The table that follows gives calculated values of mean nearest-neighbour distance and surface energy for 12 films with (110) faces that contain boron. All calculations were run in MACE 0.3.16 with MACE-MPA-0.

\begin{tabular}{lrrrr}
\hline
crystal & crystal structure & film & mean nearest-neighbour distance (Å) & surface energy (J/m²) \\
\hline
CrB(110) & I4\_1/amd & 6.1 Å & 1.92 & 3.03 \\
CoNi3B2(110) & Fmm2 & 5.4 Å & 2.03 & 2.79 \\
Fe2CoNiB2(110) & Fmm2 & 5.4 Å & 2.06 & 2.67 \\
AlRe2B2(110) & Cmmm & 8.8 Å & 2.06 & 2.59 \\
Fe3NiB2(110) & Fmm2 & 3.6 Å & 2.01 & 2.50 \\
FeNiB(110) & Fmmm & 3.6 Å & 2.00 & 2.37 \\
MoB4(110) & Immm & 7.6 Å & 1.86 & 2.17 \\
CrFeB8(110) & P2/m & 9.9 Å & 1.77 & 2.06 \\
VMnB8(110) & P2/m & 4.9 Å & 1.75 & 2.00 \\
MnFeB8(110) & P2/m & 7.5 Å & 1.75 & 1.98 \\
BaB6(110) & Pm-3m & 6.0 Å & 1.89 & 1.79 \\
ScBN2(110) & C2/m & 7.8 Å & 1.59 & 0.21 \\
\hline
\end{tabular}

Crystals with a larger mean nearest-neighbour distance tend to have a higher surface energy as well. The tendency is not without exceptions. Thus AlRe2B2(110) has a larger mean nearest-neighbour distance than CrB(110) (2.06 Å against 1.92 Å), yet its surface energy is lower: 2.59 J/m² compared with 3.03 J/m². In the case of BaB6(110) and CrFeB8(110), the trend fails as well. With 1.89 Å, the mean nearest-neighbour distance of BaB6(110) is larger than that of CrFeB8(110) (1.77 Å), whereas the surface energy of BaB6(110), at 1.79 J/m², is lower than the 2.06 J/m² of CrFeB8(110).